Volume per atom and net spin moment per atom of crystals of space group Cmmm

The table below lists the volume per atom and net spin moment per atom of 10 crystals of space group Cmmm, calculated with PBE+U in VASP. The mean atomic mass in the table is not a result of the calculations but follows directly from the formula.

```
crystal     mean atomic mass (u)  volume per atom (Å³)  net moment per atom (μB)
Li5MnF8                     17.3                 10.49                      0.29
MgFeF4                      26.0                 11.98                      0.67
KCo2F7                      29.0                 12.92                      0.00
K4CaNi3F12                  30.0                 14.52                      0.10
CsCo2F7                     38.4                 17.26                      0.00
Ba5Ti4VO15                  46.8                 12.95                      0.04
Ba2YFe4O8                   47.7                 14.48                      0.07
Sr4TaCrO8                   50.8                 14.36                      0.00
Ba2Ni2CuO5                  53.6                 15.48                      0.00
Ba4NbMnO8                   58.9                 16.27                      0.00
```

A mean net spin moment per atom of 0.21 μB is obtained for the 5 crystals that contain fluorine, compared with 0.02 μB for the others. A higher mean atomic mass mostly goes together with a smaller net spin moment per atom in this table. A counterexample is given by Ba2YFe4O8 and KCo2F7. Although Ba2YFe4O8 has the higher mean atomic mass (47.7 u against 29.0 u), a larger net spin moment per atom is obtained for it (0.07 μB against 0.00 μB).